This table brings together the band gaps of 12 crystals of space group P3m1 that contain nitrogen. The numbers come from calculations with PBE+SOC in GPAW. Structural relaxation was done in a separate step with PBEsol, ahead of these calculations. Mean atomic masses are included for reference. They come from the formulas, not from the calculations.

```
crystal,mean atomic mass (u),band gap (eV)
Al2BN3,18,3.083
Al2GaN3,28,3.076
GaAlN2,31,2.953
YAlInN3,45,1.614
AlGaInN3,42,1.476
Al2InN3,35,1.174
Y2GaN3,48,1.008
LaAlInN3,54,0.589
GaInAsN,68,0.000
AlGaAsN,46,0.000
TaNbCN,75,0.000
AlGaPN,35,0.000
```

Splitting the table helps here: crystals that contain aluminium (9 of them) average 1.552 eV in band gap, the remaining ones 0.336 eV. The mean atomic mass and the band gap pull in opposite directions. A higher mean atomic mass usually means a smaller band gap. Not every crystal fits, though. Y2GaN3 has a mean atomic mass of 48 u against 35 u for AlGaPN, but its band gap, at 1.008 eV, is larger than the 0.000 eV of AlGaPN. We also see an exception in YAlInN3 compared with Al2InN3. At 45 u, YAlInN3 has a higher mean atomic mass than Al2InN3 (35 u), but a larger band gap (1.614 eV against 1.174 eV). Keep in mind that these calculations say nothing about whether every crystal here can be made. Some are known only on paper.